Calculations with PBEsol in VASP 6.6.1 supplied the mean nearest-neighbour distance, degree of spin polarisation near the Fermi level, maximum atomic spin moment and density of states near the Fermi level shown here for 6 crystals that contain titanium.

| crystal | structure | mean nearest-neighbour distance (Å) | degree of spin polarisation (%) | max. spin moment of an atom (μB) | DOS within 0.2 eV of the Fermi level (states/eV per atom) |
|---|---|---|---|---|---|
| Ti2CrN3 | P-3m1 | 2.0693 | 14.1 | 2.032 | 0.48 |
| TiCrCN | R3m | 2.0473 | 42.8 | 1.608 | 0.75 |
| TiMnCo2O6 | R3 | 1.8884 | 100.0 | 2.482 | 0.61 |
| Ti3Co5 | Im-3m | 2.4857 | 57.7 | 0.929 | 1.48 |
| LaTiO3 | P3m1 | 2.1483 | 91.1 | 0.821 | 0.51 |
| TiAl5 | R32 | 2.7508 | 5.8 | 0.196 | 0.69 |

Sorting by maximum atomic spin moment shows a tendency: the larger the maximum atomic spin moment, the smaller the mean nearest-neighbour distance, with some departures. Consider Ti2CrN3 and TiCrCN. Although the maximum atomic spin moment of Ti2CrN3 is larger (2.032 μB against 1.608 μB), its mean nearest-neighbour distance is larger: 2.0693 Å against 2.0473 Å. Among all entries, TiAl5 shows the largest mean nearest-neighbour distance (2.7508 Å) and TiMnCo2O6 the smallest (1.8884 Å).